The table below lists the mean nearest-neighbour distance, elastic constant C12 and elastic constant C11 of 13 crystals that contain arsenic, all calculated with CHGNet 0.3.0 in the chgnet package.

| crystal | mean nearest-neighbour distance (Å) | C12 (GPa) | C11 (GPa) |
|---|---|---|---|
| Fe3AsO7 (R3m) | 1.8309 | 67.21 | 117.0 |
| YAs (rock salt) | 2.9144 | 45.62 | 107.4 |
| Ga3As2N (P3m1) | 2.2381 | 54.89 | 57.6 |
| Ga3SbAs2 (P3m1) | 2.5275 | 47.52 | 40.0 |
| TlAs (zinc blende) | 2.7374 | 30.65 | 32.2 |
| InAs (zinc blende) | 2.6790 | 30.96 | 42.7 |
| BaIn2As2 (P6_3/mmc) | 2.9043 | 25.26 | 32.2 |
| BAs (zinc blende) | 2.0986 | 93.42 | 126.0 |
| ScAsO4 (I-4) | 1.7532 | 1.39 | 15.6 |
| LiZnAs (half-Heusler) | 2.5884 | 34.38 | 62.3 |
| BaCd2As2 (P-3m1) | 2.9083 | 34.04 | 40.1 |
| Ga4As3P (P-43m) | 2.4160 | 47.92 | 61.2 |
| Na3As (P6_3/mmc) | 2.9850 | 19.94 | 27.4 |

Moving to entries with a higher elastic constant C11, one usually finds that the elastic constant C12 is higher as well. An exception is YAs: its elastic constant C11 (107.4 GPa) is higher than that of Ga3As2N (57.6 GPa), yet its elastic constant C12, 45.62 GPa, is lower than that of Ga3As2N (54.89 GPa).